**Table of minimum direct gaps for crystals that contain antimony**

For 14 crystals that contain antimony I calculated the minimum direct gaps with r2SCAN+rVV10, running the calculations in VASP 6.6.1. The table lists the results. Before these calculations, the crystal structures were relaxed with PBE+D3(BJ). The mean atomic mass is not a result of the calculations. It follows directly from each formula.

| crystal | structure | minimum direct gap (eV) | mean atomic mass (u) |
|---|---|---|---|
| BiSbBr6 | R3 | 2.635 | 101 |
| Nb2PbSb2O9 | I4/mmm | 2.466 | 56 |
| Sb2SeSI2 | Pmn2_1 | 1.770 | 101 |
| CuSbS2 | Pnma | 1.193 | 62 |
| Sc2Sb2Te3Se3 | Cm | 0.991 | 95 |
| ScBi2SbS6 | R3m | 0.954 | 78 |
| BiSbS3 | R3m | 0.554 | 85 |
| BiSbTeSe2 | R3m | 0.551 | 123 |
| Bi3SbTe5Se | Pm | 0.413 | 147 |
| Bi3SbTe6 | Pm | 0.406 | 151 |
| BiSb3Te3Se3 | R3m | 0.316 | 119 |
| GaSb3Te3Se3 | P3m1 | 0.316 | 105 |
| BiSb3Te4Se2 | R3m | 0.239 | 124 |
| Bi3Sb3Te5Se4 | Cm | 0.175 | 130 |

The minimum direct gap is largest for BiSbBr6, at 2.635 eV, and smallest for Bi3Sb3Te5Se4, at 0.175 eV. Most crystals with a larger minimum direct gap come out with a lower mean atomic mass. This does not hold for BiSbBr6 and ScBi2SbS6: BiSbBr6 has the larger minimum direct gap of the two, 2.635 eV against 0.954 eV, and still the higher mean atomic mass, 101 u against 78 u. I split the table into the 8 crystals that contain tellurium and the others. The mean minimum direct gap is 0.426 eV for the first group and 1.595 eV for the second.